# Elastic constant C11 and longitudinal speed of sound for a set of crystals of space group P-3m1

Listed below are the elastic constant C11 and longitudinal speed of sound of 11 crystals of space group P-3m1, as calculated with PET-OMAD-S in UPET 0.3.1. Unlike the other columns, the mean atomic mass was not calculated but taken from the formula.

\begin{tabular}{lrrr}
\hline
crystal & C11 (GPa) & mean atomic mass (u) & longitudinal speed of sound (km/s) \\
\hline
HfTa5C6 & 503.0 & 96.3 & 5.97 \\
Hf2VN3 & 402.6 & 75.0 & 6.00 \\
YGa5N6 & 388.9 & 43.5 & 6.99 \\
HfMoCN & 431.1 & 75.1 & 6.54 \\
Ca3Bi2 & 54.7 & 107.6 & 3.06 \\
Zr2TaC2N & 443.9 & 66.9 & 6.98 \\
Hf4Ta2CN5 & 479.1 & 96.5 & 5.64 \\
SnPb2Te2S & 75.3 & 136.7 & 3.18 \\
TiTa5C6 & 495.8 & 85.4 & 6.20 \\
SrMg2Sb2 & 74.7 & 76.0 & 4.11 \\
Bi2SO2 & 145.5 & 96.4 & 4.21 \\
\hline
\end{tabular}

At the top end of the longitudinal speed of sound range stands YGa5N6 with 6.99 km/s. The bottom end is Ca3Bi2 with 3.06 km/s. Sorting by mean atomic mass brings out a trend: the longitudinal speed of sound is mostly lower where the mean atomic mass is higher, even if not in every case. For HfTa5C6 and SrMg2Sb2 the tendency is reversed: mean atomic mass 96.3 u against 76.0 u, longitudinal speed of sound 5.97 km/s against 4.11 km/s, so HfTa5C6 has the higher mean atomic mass but the higher longitudinal speed of sound. Averaged over the 5 crystals that contain nitrogen, the longitudinal speed of sound is 6.43 km/s, against 4.46 km/s for the rest.